We calculated the band gap on the k-point mesh and maximum atomic spin moment of 10 crystals that contain vanadium with r2SCAN, using VASP, and collect the results in the table below. All calculations were performed on structures that had previously been relaxed with PBE+U. Zero stands for any gap under 0.1 eV.

\begin{tabular}{lrrr}
\hline
crystal & structure & gap on the k-point mesh (eV) & max. spin moment of an atom (μB) \\
\hline
K2V2B2O7 & P-31c & 1.69 & 1.8 \\
RbV4O9 & Ama2 & 0.24 & 1.7 \\
VNiAgO4 & Pnma & 1.89 & 1.7 \\
RbVNiO4 & Pnma & 0.93 & 1.6 \\
BaLuV2O6 & Cmmm & 0.00 & 1.4 \\
Na2Ti7V2O19 & C2/m & 0.47 & 1.0 \\
NaLaVO4 & P4/nmm & 0.70 & 0.9 \\
RbVInO4 & Imm2 & 0.20 & 0.9 \\
Sr3V2O8 & R-3m & 3.80 & 0.0 \\
KV2CoO7 & P2/c & 1.53 & 0.0 \\
\hline
\end{tabular}

The maximum atomic spin moment does not follow the band gap on the k-point mesh in any clear way across the table.